The values in this table are calculated minimum optical phonon frequency, bulk modulus, Poisson's ratio and elastic constant C33 for 17 crystals of three elements, obtained with SevenNet-l3i5 as implemented in SevenNet.

```
crystal            min. optical phonon at Γ (cm⁻¹)  bulk modulus (GPa)  Poisson's ratio  C33 (GPa)
YScN2 (P4/mmm)                               142.1              175.60            0.228        332
Sc2InN3 (P-3m1)                              115.0              179.70            0.268        316
HfTaC2 (P-3m1)                                62.4              266.08            0.273        617
TaNb2C3 (I4/mmm)                             111.3              306.54            0.274        650
TiNbC (P3m1)                                 196.7              131.35            0.275        258
HfNbC2 (P-6m2)                               170.4              289.62            0.294        526
MgZnF4 (P-42_1m)                              76.4               93.88            0.309        178
Nb5Al2C3 (R-3m)                               52.5              184.28            0.313        278
ScInO3 (R3c)                                 134.1              160.15            0.322        211
Fe7Pd6Pt (P4/mmm)                             28.7              157.49            0.358        272
Ni9Sn2Sb (I4/mmm)                             74.7              172.47            0.371        205
MnNiP2 (P-3m1)                               126.4              161.08            0.378        283
LaAl2B (P6_222)                               31.1               70.86            0.385         69
Mg14AgSb (P-6m2)                              41.0               40.80            0.395         52
TiAlSb2 (P-4m2)                               47.6               47.90            0.409         71
InAu2Pd (P3m1)                                51.0               95.49            0.414        198
NiRuGe4 (R-3m)                                27.4              129.68            0.472        172
```

Where the Poisson's ratio is higher, the minimum optical phonon frequency is mostly lower. Compare ScInO3 and HfTaC2: the Poisson's ratio is 0.322 for ScInO3 and 0.273 for HfTaC2, while the minimum optical phonon frequency is 134.1 cm⁻¹ and 62.4 cm⁻¹. So the crystal with the higher Poisson's ratio here has the higher minimum optical phonon frequency. The same holds for HfNbC2 and Sc2InN3: although the Poisson's ratio of HfNbC2 is higher, at 0.294 against 0.268 for Sc2InN3, the minimum optical phonon frequency of HfNbC2 is higher, at 170.4 cm⁻¹ against 115.0 cm⁻¹. The Poisson's ratio hardly differs between HfTaC2 (0.273) and TiNbC (0.275), while the minimum optical phonon frequency does: 62.4 cm⁻¹ against 196.7 cm⁻¹. Of all entries, TiNbC has the highest minimum optical phonon frequency (196.7 cm⁻¹) and NiRuGe4 the lowest (27.4 cm⁻¹).